Computed volume per atom, maximum zone-centre phonon frequency without LO shift and formation energy, crystals of space group P4/mmm

For 12 crystals of space group P4/mmm, volume per atom, maximum zone-centre phonon frequency without LO shift and formation energy were calculated with PBE, using GPAW 26.7.0. The results are collected below. Mean atomic mass follows from the formula alone and is not a result of the calculations.

```
crystal,volume per atom (Å³),"max. phonon at Γ, no LO shift (cm⁻¹)",formation energy (eV/atom),mean atomic mass (u)
MnGa,13.490,258,-0.13,62.3
Ca2TiSnO6,12.566,817,-2.55,34.3
Au2BrCl,21.579,180,0.32,127.3
Al2NiRu,12.937,375,-0.68,53.4
Al5Co,14.878,319,-0.19,32.3
CsRb,101.826,43,-0.01,109.2
Ta2Cu,18.160,232,0.67,141.8
AlGaBi2,25.854,131,0.18,128.7
Ga2Ag,18.889,213,-0.01,82.4
Al2CuRu,13.520,396,-0.50,54.6
PtW,15.570,159,-0.16,189.5
VZn2Al,14.128,327,-0.15,52.2
```

No crystal in the table exceeds the maximum zone-centre phonon frequency without LO shift of Ca2TiSnO6, 817 cm⁻¹, and none falls below that of CsRb, 43 cm⁻¹. In general, the maximum zone-centre phonon frequency without LO shift decreases as the volume per atom increases, though not in every case. Ga2Ag and PtW go against this. Ga2Ag has the larger volume per atom (18.889 Å³ against 15.570 Å³), yet its maximum zone-centre phonon frequency without LO shift, 213 cm⁻¹, is higher than that of PtW, 159 cm⁻¹.

As PBE usually gives volumes a little above measured values, the densities are expected to be slightly too low.